This table reports the band gaps of 11 crystals that contain caesium, calculated with HSE06 using VASP. Structural relaxation had been carried out separately with PBEsol, prior to the calculations reported here. No calculation is involved in the mean atomic mass, which follows from the composition given by the formula.

| crystal | band gap (eV) | mean atomic mass (u) |
|---|---|---|
| CsRbSnI6 (P4/nmm) | 0.6 | 122.1 |
| CsCdI2Br (Fmmm) | 2.3 | 115.8 |
| CsHgBr3 (cubic perovskite) | 0.0 | 114.6 |
| CsBaI2Cl (Pmmm) | 4.5 | 111.9 |
| Cs2NaScI6 (Fm-3m) | 3.4 | 109.5 |
| Cs3CuS (P6_3/mmc) | 2.3 | 98.9 |
| Cs3LiGe4 (Pnma) | 1.6 | 87.0 |
| Cs2NaScBr6 (Fm-3m) | 4.6 | 81.3 |
| Cs3KAg4O4 (Imm2) | 2.8 | 77.8 |
| Cs2NaScCl6 (Fm-3m) | 5.6 | 54.6 |
| CsMgCl3 (P6_3/mmc) | 6.8 | 52.7 |

Moving to entries with a higher mean atomic mass, one usually finds that the band gap is smaller. An exception is CsBaI2Cl: its mean atomic mass (111.9 u) is higher than that of Cs3LiGe4 (87.0 u), yet its band gap, 4.5 eV, is larger than that of Cs3LiGe4 (1.6 eV). Each step down the group in Cs2NaScCl6 5.6 eV, Cs2NaScBr6 4.6 eV, Cs2NaScI6 3.4 eV is accompanied by a decrease in the band gap. Splitting the table into the 3 crystals that contain chlorine and the rest gives mean values of band gap of 5.6 eV and 2.2 eV, respectively.